For 10 films that contain niobium, we calculated the work function and density of states near the Fermi level with PW91 in SIESTA 5.4.2, and the results are gathered in the table below. All structures had first been relaxed with PBE, and the calculations were then done on those structures.

| crystal | crystal structure | film | work function (eV) | DOS within 0.2 eV of the Fermi level (states/eV per atom) |
|---|---|---|---|---|
| Hf5NbC6(010) | C2/m | 14.7 Å | 2.973 | 0.292 |
| Zr2Ti2NbN5(100) | C2/m | 18.2 Å | 3.722 | 0.411 |
| Ti4NbN5(001) | Immm | 22.8 Å | 2.793 | 0.449 |
| TiNbB2(100) | Pmn2_1 | 9.3 Å | 3.673 | 0.538 |
| HfNbN2(010) | C2/m | 7.7 Å | 3.534 | 0.609 |
| TiNb3O8(010) | Cmmm | 6.9 Å | 4.106 | 0.691 |
| TiNbN2(11-20) | P-6m2 | 4.4 Å | 3.292 | 0.753 |
| Ta2NbRu3(110) | P4/mmm | 6.5 Å | 4.281 | 0.777 |
| NbIr3(111) | Cu3Au type | 9.1 Å | 4.751 | 0.815 |
| TiNbSi2(100) | Immm | 5.4 Å | 3.844 | 0.910 |

- Among these crystals, NbIr3(111) has the largest work function, at 4.751 eV, and Ti4NbN5(001) the smallest work function, at 2.793 eV.
- There is a general tendency for the work function to be larger in crystals whose density of states near the Fermi level is higher.
- An exception appears with TiNbN2(11-20) and Zr2Ti2NbN5(100). The work function of TiNbN2(11-20) is smaller (3.292 eV, against 3.722 eV for Zr2Ti2NbN5(100)), even though TiNbN2(11-20) has the higher density of states near the Fermi level (0.753 states/eV per atom, against 0.411 states/eV per atom).